### Calculated density, volume per atom and formation energy for crystals of three elements

Below you'll find 9 crystals of three elements with their density, volume per atom and formation energy. These are calculated values. The method was PBE, run in the unnamed plane-wave code.

| crystal | structure | density (g/cm³) | volume per atom (Å³) | formation energy (eV/atom) |
|---|---|---|---|---|
| TlPt5Pb | P4/mmm | 17.39 | 18.93 | 0.02 |
| WPbO4 | I4_1/a | 8.03 | 15.68 | −1.94 |
| CsYCd8 | C2/m | 5.64 | 33.00 | −0.08 |
| Au4N3F3 | C2 | 9.51 | 15.48 | 0.40 |
| Mg4HgO5 | R-3m | 5.90 | 10.64 | −2.12 |
| ZrWN2 | P3m1 | 11.23 | 11.20 | −0.72 |
| Ti2AlC | P6_3/mmc | 4.00 | 13.98 | −0.75 |
| GeSnPb14 | P-42m | 7.62 | 42.12 | 0.24 |
| TiAl2Ir | I4/mmm | 8.26 | 14.78 | −0.60 |

Crystals with a larger volume per atom mostly have a higher formation energy as well. It is a tendency, not a strict rule. CsYCd8 is one case that doesn't fit. Its volume per atom of 33.00 Å³ is larger than the 15.48 Å³ of Au4N3F3. Its formation energy of −0.08 eV/atom is lower than the 0.40 eV/atom of Au4N3F3.

The volume per atom hardly differs between WPbO4 and Au4N3F3 (15.68 Å³ and 15.48 Å³). The formation energy does: −1.94 eV/atom for WPbO4, 0.40 eV/atom for Au4N3F3. The highest formation energy belongs to Au4N3F3, with 0.40 eV/atom. The lowest belongs to Mg4HgO5, with −2.12 eV/atom.